Listed here are 16 indium interstitials with their maximum gap near the Fermi level, defect formation energy and maximum shift of a host atom, calculated with PBEsol in VASP 6.6.1.

```
crystal,crystal structure,defect,max. gap near the Fermi level (eV),defect formation energy (eV),max. shift of a host atom (Å)
GaIn3S6,R3,"In interstitial, cell of 31 atoms",0.3,1.287,0.6
AlInS3,P6_3/mmc,"In interstitial, cell of 31 atoms",0.3,2.191,1.3
GaIn5P6,P3m1,"In interstitial, cell of 37 atoms",0.2,2.584,2.7
GaIn3Cd2O8,R-3m,"In interstitial, cell of 29 atoms",0.2,2.928,1.9
Al2GaInP4,Pm,"In interstitial, cell of 33 atoms",1.1,2.959,2.9
In2SiGeO7,Cm,"In interstitial, cell of 34 atoms",1.2,3.341,1.1
Al2GaIn2P5,Cm,"In interstitial, cell of 31 atoms",1.0,3.511,2.3
Ga3InAsP3,Cm,"In interstitial, cell of 33 atoms",0.7,4.051,1.6
ScInN2,P3m1,"In interstitial, cell of 37 atoms",0.7,5.431,0.9
GaInO3,R-3,"In interstitial, cell of 41 atoms",1.2,5.762,0.5
InN,zinc blende,"In interstitial, cell of 33 atoms",0.2,6.119,0.7
ScInO3,R32,"In interstitial, cell of 41 atoms",1.9,6.207,0.6
CsInO2,P6_3/mmc,"In interstitial, cell of 33 atoms",0.7,6.249,1.2
Ga3InO6,R3,"In interstitial, cell of 41 atoms",1.4,6.542,2.2
GaInN2,P3m1,"In interstitial, cell of 37 atoms",0.3,7.094,0.8
AlIn2N3,Cmc2_1,"In interstitial, cell of 25 atoms",0.4,7.788,1.9
```

The maximum shift of a host atom and the defect formation energy show no clear relation in this table. Crystals that contain phosphorus (4 of them) have a mean maximum shift of a host atom of 2.4 Å, compared with 1.1 Å for the others. Each defect is neutral, and its energy is for atoms exchanged with the pure elements.